# Crystals that contain silicon compared by mean nearest-neighbour distance, formation energy and density

The table lists 16 crystals that contain silicon with their mean nearest-neighbour distance, formation energy and density. We calculate all values with PBE in SIESTA.

| crystal | structure | mean nearest-neighbour distance (Å) | formation energy (eV/atom) | density (g/cm³) |
|---|---|---|---|---|
| MgZnSiO4 | Imma | 1.81 | −2.33 | 4.357 |
| CaNi2Si2 | I4/mmm | 2.47 | −0.66 | 4.584 |
| NiPtRu2Si4 | Pm | 2.40 | −0.57 | 8.512 |
| Ti5NiPd2Si8 | Pm | 2.47 | −0.55 | 5.207 |
| Ni3PtSi3Ge | Pm | 2.35 | −0.46 | 8.133 |
| Ba5Si3 | I4/mcm | 3.22 | −0.46 | 4.297 |
| NiIr3Si8 | R-3m | 2.44 | −0.44 | 7.780 |
| TiWSi4 | Cmme | 2.64 | −0.39 | 6.795 |
| SiGeSn2S8 | C2 | 2.26 | −0.38 | 3.077 |
| HfSi2SnSe8 | Pmmm | 2.55 | −0.35 | 5.416 |
| SrAl2Si2 | P-3m1 | 2.67 | −0.34 | 2.876 |
| CrSi2 | P6_422 | 2.48 | −0.34 | 5.010 |
| Ni4PtSi2Ge | Pmm2 | 2.39 | −0.29 | 9.240 |
| Si8GeSn3 | Cm | 2.46 | 0.14 | 3.682 |
| Si5Ge3C2 | I-4m2 | 2.20 | 0.29 | 3.770 |
| SnGeSiC | R3m | 2.13 | 0.40 | 4.934 |

The mean nearest-neighbour distance of Ba5Si3 is 3.22 Å. This is the largest value here. The smallest value belongs to MgZnSiO4, at 1.81 Å. Compare the mean nearest-neighbour distance with the formation energy. No clear trend links them in this set.

PBE tends to overestimate volumes slightly. As a result, its densities are slightly too low.